We ran PBE+D3(BJ) calculations in GPAW on 11 point defects in crystals that contain sulfur, and the table shows the resulting maximum shift of a host atom and defect formation energy.

```
crystal    crystal structure                                            defect  max. shift of a host atom (Å)  defect formation energy (eV)
NbWS4                  P-6m2                 Li interstitial, cell of 25 atoms                           0.09                          -2.1
HfS2               CdI2 type                 Li interstitial, cell of 28 atoms                           0.21                          -1.8
GeS2                P4_2/nmc                  O interstitial, cell of 25 atoms                           0.61                          -0.3
Ga3InSe3S               P3m1                  H interstitial, cell of 33 atoms                           0.51                           1.5
Mo4SeS7                   Pm         S vacancy (site 3 of 7), cell of 23 atoms                           0.06                           3.4
Sn3SeS5                 P3m1        Sn vacancy (site 1 of 3), cell of 35 atoms                           1.18                           3.5
WMoSe2S2               P-6m2                       S vacancy, cell of 23 atoms                           0.04                           3.7
Hf2TeSeS2               P3m1         S vacancy (site 4 of 4), cell of 35 atoms                           0.33                           4.3
Hf2SeS3                 P3m1         S vacancy (site 2 of 3), cell of 23 atoms                           0.05                           4.3
W2SeS3                  P3m1  Se-on-W antisite (next to 6 S), cell of 24 atoms                           0.12                           5.9
Hf3SeS5                 P31m                      Hf vacancy, cell of 26 atoms                           0.63                           7.9
```

Knowing the maximum shift of a host atom of a crystal here does not tell you much about its defect formation energy, since the two are not related in any obvious way. The largest maximum shift of a host atom in the table belongs to the Sn vacancy in Sn3SeS5 (1.18 Å), and the smallest to the S vacancy in WMoSe2S2 (0.04 Å). Splitting the table helps here: the 3 crystals that contain tungsten reach a mean maximum shift of a host atom of 0.08 Å, and the remaining ones 0.45 Å.

We consider only neutral defects, with energies taken for atoms exchanged with the pure elements.